I computed effective electron mass and effective hole mass for 13 crystals that contain tellurium with PBEsol, using the unnamed code. The results are in the table.

| crystal | electron mass (mₑ) | hole mass (mₑ) |
|---|---|---|
| MgZn2Hg2Te5 (I-4m2) | 0.04 | 0.11 |
| Al2GaCd3Sb3Te3 (Cm) | 0.05 | 0.12 |
| Zn2Cd4Te3S3 (C2) | 0.08 | 0.18 |
| Zn6Te5Se (P-4m2) | 0.08 | 0.19 |
| Pb4TeSe2S (P4mm) | 0.26 | 0.21 |
| MgZnCd2Te4 (I-4) | 0.09 | 0.22 |
| Zn4BeTe2Se3 (Imm2) | 0.12 | 0.24 |
| Mg4Cd4Te3SeS4 (Imm2) | 0.16 | 0.35 |
| Al2Cu2TeS3 (C2) | 0.22 | 0.42 |
| Al2CdTe4 (P-42m) | 0.25 | 0.58 |
| Al6Ag2As3PTe4 (Fmm2) | 0.38 | 0.63 |
| YCuTe2 (I-42d) | 1.01 | 1.48 |
| BaSrTe4O12 (Amm2) | 1.10 | 2.31 |

Crystals with a larger effective electron mass mostly have a larger effective hole mass too. One exception: Pb4TeSe2S has a larger effective electron mass than Mg4Cd4Te3SeS4, 0.26 mₑ against 0.16 mₑ, but its effective hole mass is smaller, 0.21 mₑ against 0.35 mₑ. Of all entries, BaSrTe4O12 has the largest effective electron mass (1.10 mₑ) and MgZn2Hg2Te5 the smallest (0.04 mₑ). These results say nothing about whether each crystal can actually be made, and some have never left paper.